The following table holds 15 point defects in crystals that contain boron. For each of them the density of states near the Fermi level, outward shift of the neighbours and maximum shift of a host atom were calculated with PBEsol, and the program used was Quantum ESPRESSO.

| crystal | crystal structure | defect | DOS within 0.4 eV of the Fermi level (states/eV per atom) | mean outward shift of neighbours (Å) | max. shift of a host atom (Å) |
|---|---|---|---|---|---|
| AlB4P2N3 | Cm | N vacancy (site 2 of 3), cell of 29 atoms | 0.1 | 0.27 | 1.31 |
| In2BP2N | P3m1 | In-on-P antisite (4-fold site), cell of 24 atoms | 0.2 | 0.17 | 1.30 |
| TiNbB4 | P6/mmm | Nb vacancy, cell of 23 atoms | 0.2 | −0.04 | 0.04 |
| LaYB4C4 | P4/m | La-on-Y antisite, cell of 40 atoms | 0.2 | 0.04 | 0.05 |
| TiB2 | P6/mmm | Ti vacancy, cell of 23 atoms | 0.2 | 0.00 | 0.01 |
| InBAs2 | P3m1 | As vacancy (3-fold site), cell of 35 atoms | 0.2 | 0.14 | 2.75 |
| HfB2 | P6/mmm | B vacancy, cell of 23 atoms | 0.2 | 0.04 | 0.04 |
| HfTiB4 | P6/mmm | B vacancy, cell of 23 atoms | 0.3 | 0.03 | 0.04 |
| RuB2 | Pmmn | Ru vacancy, cell of 23 atoms | 0.3 | −0.08 | 0.13 |
| WB2 | P6_3/mmc | B vacancy (site 1 of 3), cell of 47 atoms | 0.3 | 0.00 | 0.06 |
| CaZrPt6B | P4mm | B vacancy, cell of 35 atoms | 0.3 | −0.14 | 0.51 |
| RuReB4 | P-6m2 | Re vacancy, cell of 23 atoms | 0.3 | −0.04 | 0.06 |
| MnB2 | P6/mmm | B vacancy, cell of 23 atoms | 0.3 | −0.05 | 0.05 |
| LaRh3B2 | P6/mmm | Rh vacancy, cell of 35 atoms | 0.5 | 0.02 | 0.08 |
| Ni2B | I4/mcm | B vacancy, cell of 23 atoms | 0.7 | 0.00 | 0.04 |

For these crystals, the outward shift of the neighbours does not rise or fall in any regular way with the maximum shift of a host atom. The maximum shift of a host atom is largest for the As vacancy in InBAs2, at 2.75 Å, and smallest for the Ti vacancy in TiB2, at 0.01 Å.